The table gives maximum shift of a host atom and outward shift of the neighbours for 10 point defects in crystals that contain tungsten, calculated with CHGNet 0.3.0 in the chgnet package.

```
crystal    crystal structure                                                                              defect  max. shift of a host atom (Å)  mean outward shift of neighbours (Å)
WMoO6                   P4mm  O vacancy (next to 1 W), −1.5% biaxial strain in the (001) plane, cell of 31 atoms                          0.519                                   0.5
MgZnW2O8                  P2                                    Zn-on-W antisite (site 1 of 2), cell of 24 atoms                          0.181                                   0.1
Cu2PtWO6                 R-3                                                        Cu vacancy, cell of 39 atoms                          0.113                                   0.1
IrWO6                 P4/mmm                                                         W vacancy, cell of 31 atoms                          0.144                                   0.1
BaSrMgWO6              F-43m                                                  Mg-on-W antisite, cell of 40 atoms                          0.131                                   0.1
W3MoO12                 P4mm                                           W vacancy (site 1 of 3), cell of 31 atoms                          0.165                                   0.0
WO3                ReO3 type                                                         W vacancy, cell of 31 atoms                          0.009                                   0.0
NiWO4                   P2/c                                                  W-on-Ni antisite, cell of 24 atoms                          0.098                                   0.0
WMoSi3Ge                P4mm                                                  W-on-Ge antisite, cell of 24 atoms                          0.218                                   0.0
YWO4                    Cmmm                                                   W-on-Y antisite, cell of 24 atoms                          0.193                                  -0.1
```

Of all entries, the O vacancy in WMoO6 has the largest maximum shift of a host atom (0.519 Å) and the W vacancy in WO3 the smallest (0.009 Å). In these data, outward shift of the neighbours does not follow maximum shift of a host atom in any clear way. For the 3 crystals that contain molybdenum, the maximum shift of a host atom averages 0.301 Å. The remaining crystals average 0.124 Å.